The table below gives distance to the site's neighbours and maximum gap near the Fermi level for 10 gold-doped crystals, calculated with PBEsol using VASP 6.6.1.

```
crystal	crystal structure	defect	mean distance to neighbours (Å)	max. gap near the Fermi level (eV)
Al2O3	R-3c	Au-doped, cell of 40 atoms	2.135	2.846
Mg2GaAgS4	Pmn2_1	Au-doped, cell of 32 atoms	2.508	1.946
ZnN2O6	Pa-3	Au-doped, cell of 36 atoms	2.341	1.500
Li3Ag3BrCl5	P3m1	Au-doped, cell of 36 atoms	2.772	0.997
Ag2S	Cmcm	Au-doped, cell of 24 atoms	2.578	0.807
GaN	zinc blende	Au-doped, cell of 32 atoms	2.163	0.755
Mg2HgTe2Se	I-4m2	Au-doped, cell of 30 atoms	2.691	0.598
GeBiSbTe4	–	Au-doped, sheet, cell of 28 atoms	2.663	0.384
NiSi3P4	I-42m	Au-doped, cell of 32 atoms	2.355	0.294
Cd2HgS3	I-4m2	Au-doped, cell of 30 atoms	2.449	0.255
```

Of the crystals listed, Au-doped Li3Ag3BrCl5 has the largest distance to the site's neighbours (2.772 Å) and Au-doped Al2O3 the smallest (2.135 Å). The distance to the site's neighbours and the maximum gap near the Fermi level do not follow each other in any clear way here. A nearly equal distance to the site's neighbours does not mean a similar maximum gap near the Fermi level. Au-doped ZnN2O6 has 2.341 Å and 1.500 eV, Au-doped NiSi3P4 has 2.355 Å and 0.294 eV.